# Mean nearest-neighbour distance and density in a set of crystals of space group C2/m that contain silicon

The mean nearest-neighbour distance and density tabulated here were calculated for 12 crystals of space group C2/m that contain silicon. The calculations used PBE and were run in VASP. The column for mean atomic mass follows from each formula alone and is independent of the calculations.

| crystal | mean nearest-neighbour distance (Å) | density (g/cm³) | mean atomic mass (u) |
|---|---|---|---|
| ZrWSi4 | 2.66 | 7.04 | 65 |
| HfWSi4 | 2.66 | 8.76 | 79 |
| NbW3Si6Ge2 | 2.65 | 9.22 | 80 |
| TiWSi4 | 2.64 | 6.83 | 57 |
| TaReSi4 | 2.63 | 9.56 | 80 |
| Co3RuSi8 | 2.33 | 5.19 | 42 |
| SiPb2N2Cl2 | 2.21 | 5.60 | 77 |
| Hf6SiSnO16 | 2.01 | 8.44 | 61 |
| Zr3SiO8 | 1.93 | 5.08 | 36 |
| Ti3SiO8 | 1.87 | 4.15 | 25 |
| LaAlSi2O7 | 1.72 | 4.26 | 30 |
| AlInSi2O7 | 1.71 | 4.23 | 28 |

On balance, a larger mean nearest-neighbour distance goes with a higher mean atomic mass in this set. One departure from the trend involves ZrWSi4 and TaReSi4. The mean nearest-neighbour distance is 2.66 Å for ZrWSi4 and 2.63 Å for TaReSi4, whereas the mean atomic mass is 65 u and 80 u respectively, so the mean atomic mass of ZrWSi4 is lower despite its larger mean nearest-neighbour distance.